This entry collects 8 films that contain selenium. For each one, the ionisation energy and minimum direct gap were calculated with TASK, and the runs were done in VASP. The geometries used here come from an earlier relaxation with HSE06, not with the method that produced the tabulated values.

```
crystal           crystal structure    film  ionisation energy (eV)  minimum direct gap (eV)
MgSn2Pb2Se5(100)               Imm2   8.3 Å                     4.4                      1.9
MgSnPbSe3(11-20)               P3m1   6.2 Å                     4.5                      1.3
Cd4HgTe4Se(100)                Imm2   9.1 Å                     5.6                      2.1
AlCdAsSe(11-20)                 R3m   6.2 Å                     5.6                      1.9
CuBSe2(110)                   I-42d   3.7 Å                     5.6                      2.5
ZnAlAsSe(11-20)                 R3m   8.0 Å                     6.0                      3.2
Mg2CdSe3(010)                    Cc   6.3 Å                     6.2                      3.8
SrAlGaSe4(100)               P4/nbm  15.3 Å                     6.5                      3.1
```

Looking down the table, you will see that a higher ionisation energy mostly comes with a larger minimum direct gap, although not in every case. A case that breaks the pattern is MgSn2Pb2Se5(100). Its minimum direct gap of 1.9 eV is larger than the 1.3 eV of MgSnPbSe3(11-20), and yet its ionisation energy, at 4.4 eV, is lower than the 4.5 eV of MgSnPbSe3(11-20). The ionisation energy spans a range from 4.4 eV for MgSn2Pb2Se5(100) up to 6.5 eV for SrAlGaSe4(100), which mark the lowest and highest values in the set. The 3 crystals that contain magnesium have a mean ionisation energy of 5.0 eV. The others average 5.9 eV.